The table lists the calculated density of states near the Fermi level and defect formation energy of 11 molybdenum vacancies, obtained with r2SCAN in VASP.

```
crystal	crystal structure	defect	DOS within 0.4 eV of the Fermi level (states/eV per atom)	defect formation energy (eV)
Ti2MoSi6	C222	Mo vacancy, cell of 35 atoms	0.3	4.2
V3Mo5	Im-3m	Mo vacancy (next to 2 Mo and 6 V), cell of 31 atoms	0.8	3.8
WMoSi2Ge2	P4mm	Mo vacancy, cell of 23 atoms	0.2	3.4
Mo3B2	P4/mbm	Mo vacancy (6-fold site), cell of 29 atoms	0.5	2.0
MoB2	P6_3/mmc	Mo vacancy, cell of 47 atoms	0.3	1.8
Al5Mo	R-3c	Mo vacancy, cell of 47 atoms	0.3	1.6
Al8Mo3	C2/m	Mo vacancy (11-fold site), cell of 32 atoms	0.3	1.4
GaMo2C	P6_3/mmc	Mo vacancy, cell of 31 atoms	0.5	1.1
W3Mo5N8	Pm	Mo vacancy (site 4 of 5), cell of 31 atoms	0.3	0.5
MoN	P6_3mc	Mo vacancy (site 1 of 2), cell of 31 atoms	0.4	-0.2
WMo3N4	P-6m2	Mo vacancy (site 2 of 2), cell of 31 atoms	0.4	-0.3
```

In this set, the density of states near the Fermi level does not follow the defect formation energy in any clear way. The defect formation energy ranges from -0.3 eV for the Mo vacancy in WMo3N4 to 4.2 eV for the Mo vacancy in Ti2MoSi6. The 3 crystals that contain nitrogen have a mean defect formation energy of 0.0 eV, the others one of 2.4 eV.